**Table: density of states near the Fermi level and Fermi velocity of crystals that contain platinum**

Runs in FLEUR with LDA gave the density of states near the Fermi level and Fermi velocity of the 12 crystals that contain platinum listed in the table. Structures used here came from an earlier relaxation with PBEsol. Mean atomic masses were taken from the formulas, not from the calculations.

| crystal | DOS within 0.2 eV of the Fermi level (states/eV per atom) | mean atomic mass (u) | mean Fermi velocity (×10⁵ m/s) |
|---|---|---|---|
| FeCoPt (P3m1) | 1.3 | 103.29 | 2.6 |
| TiPt (Pmma) | 1.0 | 121.47 | 3.4 |
| TiAlCuPt (P4mm) | 0.7 | 83.37 | 3.5 |
| FeCoPt2 (P4/mmm) | 0.9 | 126.23 | 3.6 |
| Pt2Rh (CdI2 type) | 1.8 | 164.36 | 3.7 |
| PtRh (P4/mmm) | 1.7 | 149.00 | 4.0 |
| PtW (P4/mmm) | 0.7 | 189.46 | 4.8 |
| Pt2Mo (Immm) | 0.6 | 162.04 | 5.4 |
| PtWMo2 (P4/mmm) | 0.8 | 142.71 | 6.1 |
| PdPtSi (half-Heusler) | 0.5 | 109.86 | 6.4 |
| Cu2AgPt (R3m) | 0.3 | 107.51 | 8.8 |
| PtSn2 (fluorite) | 0.4 | 144.17 | 8.8 |

The table showed a tendency for the Fermi velocity to be lower in crystals whose density of states near the Fermi level was higher. Pt2Rh and TiPt were one exception. Although Pt2Rh had the higher density of states near the Fermi level (1.8 states/eV per atom, against 1.0 states/eV per atom for TiPt), its Fermi velocity of 3.7 ×10⁵ m/s was higher than the 3.4 ×10⁵ m/s of TiPt. Of the crystals in the table, Pt2Rh had the highest density of states near the Fermi level (1.8 states/eV per atom) and Cu2AgPt the lowest density of states near the Fermi level (0.3 states/eV per atom).